### Table of maximum gap near the Fermi level and substitution energy for silicon-doped crystals that contain oxygen

This entry gives maximum gap near the Fermi level and substitution energy for 13 silicon-doped crystals that contain oxygen. The values come from HSE06 calculations in the unnamed plane-wave code.

```
crystal	crystal structure	defect	max. gap near the Fermi level (eV)	substitution energy (eV)
Sc2Ge2O7	C2/m	Si-doped, cell of 33 atoms	6.5	-3.59
In2Ge2O7	C2/m	Si-doped, cell of 33 atoms	4.0	-3.55
Cu2GeO4	I4_1/amd	Si-doped, cell of 28 atoms	3.2	-3.29
La2MgGeO6	R-3	Si-doped, cell of 40 atoms	6.0	-3.15
Ba2SnO4	I4/mmm	Si-doped, cell of 35 atoms	4.3	-2.15
Ca2SnO4	Pbam	Si-doped, cell of 28 atoms	4.5	-1.97
LiC2O2	C2/m	Si-doped, cell of 50 atoms	3.0	-0.10
Y2CN2O2	P6_3/mmc	Si-doped, cell of 42 atoms	3.3	2.07
LiTaO3	R3c	Si-doped, cell of 40 atoms	3.0	9.39
ZrO2	P2_1/c	Si-doped, cell of 24 atoms	2.4	9.62
BaTiO3	R3m	Si-doped, cell of 35 atoms	1.8	9.93
Y2O3	C2/m	Si-doped, cell of 45 atoms	2.1	10.47
SrTiO3	I4/mcm	Si-doped, cell of 40 atoms	1.5	10.75
```

The maximum gap near the Fermi level of Si-doped Sc2Ge2O7 is 6.5 eV, the largest here. The maximum gap near the Fermi level of Si-doped SrTiO3 is 1.5 eV, the smallest here. Substitution energy and maximum gap near the Fermi level tend to move in opposite directions. Where the substitution energy is higher, the maximum gap near the Fermi level is mostly smaller. Compare Si-doped Ca2SnO4 with Si-doped Cu2GeO4. Si-doped Ca2SnO4 has the higher substitution energy (-1.97 eV against -3.29 eV), but its maximum gap near the Fermi level is larger (4.5 eV against 3.2 eV). Si-doped La2MgGeO6 and Si-doped In2Ge2O7 do not follow the trend either. The substitution energy of Si-doped La2MgGeO6 (-3.15 eV) is higher than that of Si-doped In2Ge2O7 (-3.55 eV), but the maximum gap near the Fermi level of Si-doped La2MgGeO6 (6.0 eV) is larger than the maximum gap near the Fermi level of Si-doped In2Ge2O7 (4.0 eV). The mean maximum gap near the Fermi level is 4.9 eV over the 4 crystals that contain germanium. Over the others it is 2.9 eV. For Si-doped Sc2Ge2O7 and Si-doped In2Ge2O7, the substitution energy is close (-3.59 eV, -3.55 eV). The maximum gap near the Fermi level is 6.5 eV for Si-doped Sc2Ge2O7 and 4.0 eV for Si-doped In2Ge2O7. Defects: neutral. Reference for exchanged atoms: the pure elements.